Density and lattice parameter a of selected crystals with the rock-salt structure

Using MACE at the MACE-MPA-0+D3(BJ) level, the density and lattice parameter a were obtained for 14 crystals with the rock-salt structure. They are listed below.

| crystal | density (g/cm³) | a (Å) |
|---|---|---|
| AgBr | 6.57 | 5.75 |
| CdS | 5.98 | 5.43 |
| MgTe | 4.97 | 5.88 |
| SrTe | 4.92 | 6.62 |
| CaTe | 4.48 | 6.29 |
| AlN | 4.22 | 4.01 |
| CaSe | 3.87 | 5.89 |
| LiBr | 3.66 | 5.40 |
| MgO | 3.59 | 4.21 |
| CaO | 3.40 | 4.79 |
| RbBr | 3.40 | 6.86 |
| RbH | 2.77 | 5.92 |
| CaS | 2.66 | 5.65 |
| LiH | 0.89 | 3.90 |

AgBr has the highest density in the table (6.57 g/cm³) and LiH the lowest (0.89 g/cm³). In this table the lattice parameter a and the density show no clear relation. Compare AgBr and CaS: the lattice parameter a is 5.75 Å and 5.65 Å, practically the same, but the density is 6.57 g/cm³ and 2.66 g/cm³. The series MgTe 4.97 g/cm³, CaTe 4.48 g/cm³, SrTe 4.92 g/cm³ varies one element down a group, yet the density shows no steady trend.